# Substitution energy, distance to the site's neighbours and density of states near the Fermi level of gallium-doped crystals

Listed are 6 gallium-doped crystals. For each, substitution energy, distance to the site's neighbours and density of states near the Fermi level were calculated with LDA, using GPAW.

```
crystal    crystal structure                                                               defect  substitution energy (eV)  mean distance to neighbours (Å)  DOS within 0.4 eV of the Fermi level (states/eV per atom)
Si6Ge5C                   Cm                                           Ga-doped, cell of 36 atoms                       0.1                           2.3703                                                        0.1
Ge6SnPb                 P3m1                                           Ga-doped, cell of 32 atoms                      -0.2                           2.4971                                                        0.1
Ge                      Ia-3                                           Ga-doped, cell of 32 atoms                      -0.1                           2.4562                                                        0.2
BaAl4                 I4/mmm  Ga-doped, +1.5% biaxial strain in the (001) plane, cell of 25 atoms                      -0.4                           2.6516                                                        0.3
LiCd                   Fd-3m                                           Ga-doped, cell of 32 atoms                       0.3                           2.7816                                                        0.3
Y2Ti2SiGe               P4mm                                           Ga-doped, cell of 24 atoms                       1.1                           2.8464                                                        1.1
```

The largest value of distance to the site's neighbours belongs to Ga-doped Y2Ti2SiGe (2.8464 Å), the smallest to Ga-doped Si6Ge5C (2.3703 Å). Crystals with a larger distance to the site's neighbours tend to have a higher density of states near the Fermi level. Ga-doped Ge6SnPb and Ga-doped Ge do not follow this tendency. The distance to the site's neighbours of Ga-doped Ge6SnPb is larger (2.4971 Å vs. 2.4562 Å), yet its density of states near the Fermi level is lower than that of Ga-doped Ge (0.1 states/eV per atom vs. 0.2 states/eV per atom). Each defect is neutral, and its energy is computed for atoms exchanged with the pure elements.